### Comparing density, volume per atom and formation energy across crystals that contain aluminium

For 15 crystals that contain aluminium, we compute the density, volume per atom and formation energy with PBEsol, using VASP, and collect the results in the table below. We obtain the mean atomic mass from the formula, not from the calculations.

| crystal | structure | density (g/cm³) | volume per atom (Å³) | formation energy (eV/atom) | mean atomic mass (u) |
|---|---|---|---|---|---|
| Ta6AlGeC4 | P-6m2 | 13.1 | 13.0 | -0.604 | 102.8 |
| Zr3Hf3AlPb | R-3 | 10.3 | 21.0 | -0.176 | 130.4 |
| AlRu3 | Pm-3n | 10.0 | 13.7 | 0.078 | 82.5 |
| ZrNb4AlN6 | P3m1 | 7.6 | 10.4 | -1.320 | 47.8 |
| AlFeCo2 | Cmmm | 7.5 | 11.2 | -0.330 | 50.2 |
| La2Al2InSb | Imm2 | 6.0 | 26.2 | -0.578 | 94.7 |
| Ti3TaAl6Ni2 | P2/m | 5.7 | 14.6 | -0.436 | 50.3 |
| TiNbAl2 | Heusler | 5.0 | 16.1 | -0.148 | 48.7 |
| Y2Al3GaN6 | Cm | 4.5 | 12.7 | -1.263 | 34.4 |
| Al3InAs4 | Cm | 4.3 | 24.1 | -0.357 | 61.9 |
| Cr2AlCuS6 | R3 | 3.9 | 16.5 | -0.637 | 38.7 |
| AlGa2SbP4 | P-4m2 | 3.8 | 22.3 | -0.130 | 51.5 |
| Mg5ZnAl4N8 | P1 | 3.4 | 11.1 | -0.969 | 22.6 |
| Al4P3N | Pm-3m | 3.1 | 14.3 | -0.244 | 26.9 |
| Al8Si5B | R-3m | 2.2 | 19.6 | 0.282 | 26.2 |

Ta6AlGeC4 has the highest density in the table (13.1 g/cm³), and Al8Si5B has the lowest density (2.2 g/cm³). As a rule, the table shows a higher density for crystals whose mean atomic mass is higher. Al3InAs4 does not follow this trend. Its mean atomic mass is higher than that of ZrNb4AlN6 (61.9 u against 47.8 u), but its density is lower (4.3 g/cm³ against 7.6 g/cm³). Why is Al3InAs4 less dense than ZrNb4AlN6 when its atoms are heavier? Each atom in Al3InAs4 takes up 24.1 Å³, while in ZrNb4AlN6 it takes up 10.4 Å³. With density given by mean atomic mass over volume per atom, the larger volume wins. We find a further exception in AlGa2SbP4 and TiNbAl2. Although AlGa2SbP4 has the higher mean atomic mass (51.5 u for AlGa2SbP4, 48.7 u for TiNbAl2), its density of 3.8 g/cm³ is lower than the 5.0 g/cm³ of TiNbAl2. The atoms of AlGa2SbP4 are heavier, yet AlGa2SbP4 is less dense than TiNbAl2. The reason is that they take up more room, 22.3 Å³ per atom against 16.1 Å³. Since density is the mean atomic mass divided by the volume per atom, the extra volume outweighs the extra mass.